## A table of calculated substitution energy and distance to the site's neighbours for cadmium-doped crystals

Using Quantum ESPRESSO and PBEsol, we determined the substitution energy and distance to the site's neighbours of 12 cadmium-doped crystals. The table summarizes these results.

| crystal | crystal structure | defect | substitution energy (eV) | mean distance to neighbours (Å) |
|---|---|---|---|---|
| InAg3 | Cu3Au type | Cd-doped, cell of 32 atoms | -0.07 | 2.92 |
| LaTl3 | Cu3Au type | Cd-doped, cell of 32 atoms | 0.24 | 3.36 |
| GaInCu2Se4 | I-4 | Cd-doped, cell of 32 atoms | 0.50 | 2.60 |
| NbAu3Te4 | P-43m | Cd-doped, cell of 32 atoms | 0.64 | 2.78 |
| InPt3 | Cu3Au type | Cd-doped, cell of 32 atoms | 0.87 | 2.82 |
| Al3GaSbAs2P | Pm | Cd-doped, cell of 32 atoms | 0.92 | 2.63 |
| ZnSiO3 | R32 | Cd-doped, cell of 40 atoms | 1.59 | 2.09 |
| TiPd2WSi4 | P4/mmm | Cd-doped, cell of 32 atoms | 1.86 | 2.89 |
| Li3N | P6/mmm | Cd-doped, cell of 32 atoms | 2.22 | 2.27 |
| GaIn2N3 | P3m1 | Cd-doped, cell of 36 atoms | 2.63 | 2.27 |
| Sc2GaN3 | P-3m1 | Cd-doped, cell of 24 atoms | 2.88 | 2.29 |
| Ti4O5 | I4/m | Cd-doped, cell of 36 atoms | 4.76 | 2.21 |

The calculations placed Cd-doped LaTl3 at the top of the range in distance to the site's neighbours, with 3.36 Å, and Cd-doped ZnSiO3 at the bottom, with 2.09 Å. The substitution energy tended to fall as the distance to the site's neighbours rose. Against this tendency, the distance to the site's neighbours of Cd-doped TiPd2WSi4 (2.89 Å) exceeded that of Cd-doped GaInCu2Se4 (2.60 Å), while the substitution energy of Cd-doped TiPd2WSi4, at 1.86 eV, was higher than that of Cd-doped GaInCu2Se4, at 0.50 eV. The mean distance to the site's neighbours was 2.28 Å among the 3 crystals that contain nitrogen and 2.70 Å among the others.

The defects considered carried no charge, and their energies were given relative to the pure elements with which atoms were exchanged.